Mean nearest-neighbour distance and formation energy in a set of crystals of space group Pmm2

For 21 crystals of space group Pmm2, the mean nearest-neighbour distance and formation energy were calculated with PET-OMat-S using UPET, and the results are collected in the table below.

```
crystal      mean nearest-neighbour distance (Å)  formation energy (eV/atom)
PdPt3Mo2                                    2.75                       -0.32
La2Al3In                                    2.89                       -0.47
Si2Ge3Sn3                                   2.57                        0.11
Al4As3N                                     2.20                       -0.53
MnFeCoNi5                                   2.48                       -0.09
In2NiAu4Sn                                  2.76                       -0.04
Al3GaAsP3                                   2.40                       -0.53
SiGeSn2                                     2.59                        0.12
CdPbSeS                                     2.74                       -0.47
NbNi6Mo                                     2.51                       -0.20
ZrHf2NbSi4                                  2.68                       -0.46
Nb2V3Mo3                                    2.65                       -0.04
Ta2V3Mo3                                    2.66                       -0.06
Sn2SeS                                      2.85                       -0.42
NiCu3                                       2.51                        0.02
InNi6Bi                                     2.56                        0.05
Nb3VCN3                                     2.14                       -0.83
MnFe2Ni3Pd2                                 2.53                       -0.06
CdSnSeS                                     2.68                       -0.38
Cu3Ag3SnSb                                  2.78                        0.08
Au5PdSn2                                    2.88                       -0.16
```

The formation energy ranges from -0.83 eV/atom for Nb3VCN3 up to 0.12 eV/atom for SiGeSn2. No clear relationship between the mean nearest-neighbour distance and the formation energy emerges from this table.

Some of the crystals considered exist only on paper, and calculations of this type give no indication of whether all of them can be made.